### Computed maximum zone-centre phonon frequency without LO shift, lattice parameter a and density for crystals with the cubic Laves structure that contain zinc

Collected here are the maximum zone-centre phonon frequency without LO shift, lattice parameter a and density of 7 crystals with the cubic Laves structure that contain zinc. None of the values is taken from experiment, since each was obtained in a PET-MAD-S 1.6 calculation with UPET.

```json
[
  {"crystal": "ZnAu2", "max. phonon at Γ, no LO shift (cm⁻¹)": 246, "a (Å)": 7.66, "density (g/cm³)": 13.568},
  {"crystal": "TaZn2", "max. phonon at Γ, no LO shift (cm⁻¹)": 332, "a (Å)": 7.04, "density (g/cm³)": 11.885},
  {"crystal": "HfZn2", "max. phonon at Γ, no LO shift (cm⁻¹)": 279, "a (Å)": 7.26, "density (g/cm³)": 10.737},
  {"crystal": "NbZn2", "max. phonon at Γ, no LO shift (cm⁻¹)": 321, "a (Å)": 7.08, "density (g/cm³)": 8.366},
  {"crystal": "Zn2Si", "max. phonon at Γ, no LO shift (cm⁻¹)": 311, "a (Å)": 7.14, "density (g/cm³)": 5.786},
  {"crystal": "MgZn2", "max. phonon at Γ, no LO shift (cm⁻¹)": 278, "a (Å)": 7.27, "density (g/cm³)": 5.371},
  {"crystal": "SrZn2", "max. phonon at Γ, no LO shift (cm⁻¹)": 135, "a (Å)": 8.14, "density (g/cm³)": 5.370}
]
```

Within the table, TaZn2 has the highest maximum zone-centre phonon frequency without LO shift, at 332 cm⁻¹, while SrZn2 has the lowest, at 135 cm⁻¹. If the rows are arranged by increasing lattice parameter a, the maximum zone-centre phonon frequency without LO shift values fall into exactly reversed order, with no crystal out of place.